## Computed elastic constant C33 and Young's modulus for crystals of space group I4mm

Below are elastic constant C33 and Young's modulus of 11 crystals of space group I4mm. The values come from SevenNet-0 calculations run in SevenNet.

```
crystal       C33 (GPa)  Young's modulus (GPa)
ZrHf2CN2         469.63                 298.40
Ba4BiSb           54.55                  22.70
LuMn2AlAs        134.66                  67.57
Co2Ni2RuSi10     177.31                  48.72
Zr2HfCN2         478.28                 301.41
Sr4BiSb           54.35                  24.93
TiTaMo           237.40                  89.96
ZrNbCrN3         589.07                 257.65
GdMn2AlAs        130.75                  66.82
ZrHfTiN3         466.09                 292.35
Sr2Mn2ZnSn3       38.34                  38.06
```

Of all entries, Zr2HfCN2 shows the highest Young's modulus (301.41 GPa) and Ba4BiSb the lowest (22.70 GPa). The table shows a tendency for Young's modulus to follow elastic constant C33. Crystals with a higher elastic constant C33 mostly have a higher Young's modulus. Ba4BiSb and Sr2Mn2ZnSn3 break the pattern. Elastic constant C33: 54.55 GPa for Ba4BiSb, 38.34 GPa for Sr2Mn2ZnSn3. Young's modulus: 22.70 GPa for Ba4BiSb, 38.06 GPa for Sr2Mn2ZnSn3, so the Young's modulus of Ba4BiSb is lower. ZrNbCrN3 is also an exception: it has the higher elastic constant C33 (589.07 GPa against 469.63 GPa for ZrHf2CN2), yet its Young's modulus is lower, at 257.65 GPa against 298.40 GPa. Averaged over the 4 crystals that contain zirconium, Young's modulus is 287.45 GPa. Over the remaining crystals it is 51.25 GPa.